The table lists the formation energy and mean nearest-neighbour distance of 6 crystals of space group Cmmm that contain platinum, calculated with r2SCAN in VASP 6.6.1. Unlike the other columns, the mean atomic mass is not calculated but taken from the formula.

\begin{tabular}{lrrr}
\hline
crystal & mean atomic mass (u) & formation energy (eV/atom) & mean nearest-neighbour distance (Å) \\
\hline
Cu5Pt & 85.47 & -0.11 & 2.544 \\
ScNiPt4 & 147.33 & -0.57 & 2.588 \\
LaCu2Pt3 & 141.87 & -0.71 & 2.679 \\
Al6Ni2CuPt3 & 77.34 & -0.78 & 2.580 \\
Al6CuPt3Ir2 & 99.59 & -0.90 & 2.627 \\
Al4NiPt2Ir & 93.63 & -0.93 & 2.552 \\
\hline
\end{tabular}

The values of mean nearest-neighbour distance span from 2.679 Å for LaCu2Pt3 down to 2.544 Å for Cu5Pt. As a tendency, the mean atomic mass increases with the mean nearest-neighbour distance. The tendency does not hold for LaCu2Pt3 and ScNiPt4. Although LaCu2Pt3 has a larger mean nearest-neighbour distance, 2.679 Å against 2.588 Å, its mean atomic mass of 141.87 u is lower than the 147.33 u of ScNiPt4.